**Maximum zone-centre phonon frequency without LO shift and lattice parameter a of crystals of space group P6/mmm that contain copper**

The table below lists the maximum zone-centre phonon frequency without LO shift and lattice parameter a of 6 crystals of space group P6/mmm that contain copper, calculated with PET-OMAD-S in UPET.

<table>
<tr><th>crystal</th><th>max. phonon at Γ, no LO shift (cm⁻¹)</th><th>a (Å)</th></tr>
<tr><td>SrCu5</td><td>243.59</td><td>5.16</td></tr>
<tr><td>LaCu5</td><td>238.77</td><td>5.12</td></tr>
<tr><td>KYCu10</td><td>281.05</td><td>5.05</td></tr>
<tr><td>CaCu5</td><td>260.52</td><td>5.01</td></tr>
<tr><td>YCu5</td><td>271.41</td><td>4.96</td></tr>
<tr><td>CdCu5</td><td>327.32</td><td>4.80</td></tr>
</table>

At 5.16 Å, the lattice parameter a of SrCu5 is the largest listed here. The smallest value, 4.80 Å, is that of CdCu5. Crystals with a larger lattice parameter a mostly have a lower maximum zone-centre phonon frequency without LO shift. For SrCu5 (lattice parameter a 5.16 Å, maximum zone-centre phonon frequency without LO shift 243.59 cm⁻¹) and LaCu5 (lattice parameter a 5.12 Å, maximum zone-centre phonon frequency without LO shift 238.77 cm⁻¹), the tendency fails: the larger lattice parameter a belongs to SrCu5, yet its maximum zone-centre phonon frequency without LO shift is higher.